### Calculated Poisson's ratio and mean nearest-neighbour distance for crystals of space group P4_2/mnm

For 7 crystals of space group P4_2/mnm we calculated the Poisson's ratio and mean nearest-neighbour distance with SevenNet-l3i5 in SevenNet, and the table collects the results.

```
crystal,Poisson's ratio,mean nearest-neighbour distance (Å)
LuPd4P2,0.4141,2.45
MnF2,0.3551,2.15
ZnBi2O6,0.3178,2.12
CoF2,0.3748,2.05
NiF2,0.3475,2.03
MgSb2O6,0.2589,2.02
Ta2ZnO6,0.3175,2.01
```

Of all the crystals here, LuPd4P2 has the largest mean nearest-neighbour distance, at 2.45 Å, and Ta2ZnO6 has the smallest, at 2.01 Å. In general, a higher Poisson's ratio comes with a larger mean nearest-neighbour distance in this table, with some exceptions. CoF2 and MnF2 go against the trend. CoF2 has the higher Poisson's ratio of the two (0.3748 versus 0.3551), but its mean nearest-neighbour distance of 2.05 Å is smaller than the 2.15 Å we get for MnF2.